# Calculated mean nearest-neighbour distance and density of crystals that contain aluminium

Listed here are the mean nearest-neighbour distance and density of 8 crystals that contain aluminium, as obtained from PBE+D3(BJ) calculations run in VASP 6.6.1. Unlike the other columns, the mean atomic mass is taken from the formula, not from the calculations.

```
crystal    structure  mean atomic mass (u)  mean nearest-neighbour distance (Å)  density (g/cm³)
AlIn          P4/mmm                  70.9                                 3.03             5.57
AlGaBi2O6         R3                  61.1                                 2.01             8.71
ScAl2N3        P-3m1                  23.5                                 1.99             3.55
AlBiO3           R-3                  56.8                                 1.95             6.81
Al2CdSnO6      P-3m1                  38.1                                 1.92             5.40
MgAl2SnO6      P-3m1                  29.3                                 1.89             4.32
Al2O3           R-3c                  20.4                                 1.86             3.94
Al3BN4        Cmc2_1                  18.5                                 1.73             3.35
```

No crystal in the table exceeds the density of AlGaBi2O6, which is 8.71 g/cm³, and none falls below that of Al3BN4, which is 3.35 g/cm³. On the whole, a higher mean atomic mass goes together with a higher density in this table.

The tendency does not hold for AlIn and AlGaBi2O6. With 70.9 u against 61.1 u, AlIn has the higher mean atomic mass, but with 5.57 g/cm³ against 8.71 g/cm³, its density is lower. AlIn has the heavier atoms and still the lower density. The volume per atom explains this fully: 21.14 Å³ for AlIn, against 11.64 Å³ for AlGaBi2O6. With density given by mean atomic mass over volume per atom, the volume difference wins. The mean density is 5.84 g/cm³ for the 5 crystals that contain oxygen and 4.16 g/cm³ for all others.